For 15 crystals of three elements we calculated lattice thermal conductivity at 300 K and elastic constant C33 with PET-OMAD-S, using UPET, and collected the results in the table.

```
crystal    structure  lattice thermal conductivity at 300 K (W/(m K))  C33 (GPa)
AlIn4N5          R3m                                               48      270.5
MgZn2O3         P3m1                                               33      216.7
GaInN2         P-4m2                                               82      216.7
MgCdO2         I-42d                                               14      127.0
Zn2TeS           R3m                                               10      107.8
Be4Te3Se       P-4m2                                               47      101.7
Zn5Te2Se3        R3m                                               10      100.8
CsInS2          R-3m                                                2       90.9
InAlSb2         P3m1                                               11       90.2
AlIn3Sb4        P3m1                                                7       87.3
AlIn4Sb5         R3m                                                9       85.7
CdGeAs2        I-42d                                                6       77.1
Sr2CaSe3       P-3m1                                                7       73.0
HgZnTe2        P-4m2                                                2       57.3
MgZnTe2        P-4m2                                               11       57.1
```

The lattice thermal conductivity at 300 K and the elastic constant C33 tend to rise together: a higher lattice thermal conductivity at 300 K usually comes with a higher elastic constant C33. An exception appears with MgZnTe2 (lattice thermal conductivity at 300 K 11 W/(m K), elastic constant C33 57.1 GPa) and CsInS2 (lattice thermal conductivity at 300 K 2 W/(m K), elastic constant C33 90.9 GPa): the crystal with the higher lattice thermal conductivity at 300 K, MgZnTe2, has the lower elastic constant C33.